Below are band gaps for 11 crystals that contain sulfur. These are calculated values, obtained with B3LYP in VASP. The geometries used here come from a prior PBEsol relaxation. The mean atomic mass needs no calculation. It is fixed by the formula.

| crystal | structure | mean atomic mass (u) | band gap (eV) |
|---|---|---|---|
| Pb5SeS4 | I-4m2 | 124.32 | 1.5 |
| Cd2SeS | P-4m2 | 83.96 | 2.1 |
| NaBiS2 | Pmmn | 74.02 | 2.2 |
| Sn4TeSeS6 | R3m | 72.81 | 1.2 |
| WS3 | P4/ncc | 70.00 | 2.0 |
| Sn2SeS3 | R-3m | 68.76 | 1.8 |
| Ga2CdS4 | spinel | 54.30 | 2.8 |
| BaPbS2O6 | P2_1/m | 50.46 | 5.3 |
| NaCrS2 | R-3m | 34.78 | 2.8 |
| MgS | P6_3mc | 28.18 | 5.0 |
| Li2H2SO5 | P2_1 | 12.80 | 8.0 |

Li2H2SO5 and Sn4TeSeS6 mark the two ends of the band gap range. The value is 8.0 eV for Li2H2SO5 and 1.2 eV for Sn4TeSeS6. A larger band gap tends to go with a lower mean atomic mass. This is a tendency, not a strict rule. The tendency does not hold for NaBiS2 and Sn2SeS3. Here NaBiS2 has the larger band gap, 2.2 eV against 1.8 eV, but a higher mean atomic mass, 74.02 u against 68.76 u. Cd2SeS and Sn4TeSeS6 also break the trend. The band gap is larger for Cd2SeS: 2.1 eV against 1.2 eV. The mean atomic mass of Cd2SeS is nevertheless higher than that of Sn4TeSeS6, at 83.96 u against 72.81 u. The 4 crystals that contain selenium have a mean band gap of 1.6 eV. The others have a mean of 4.0 eV.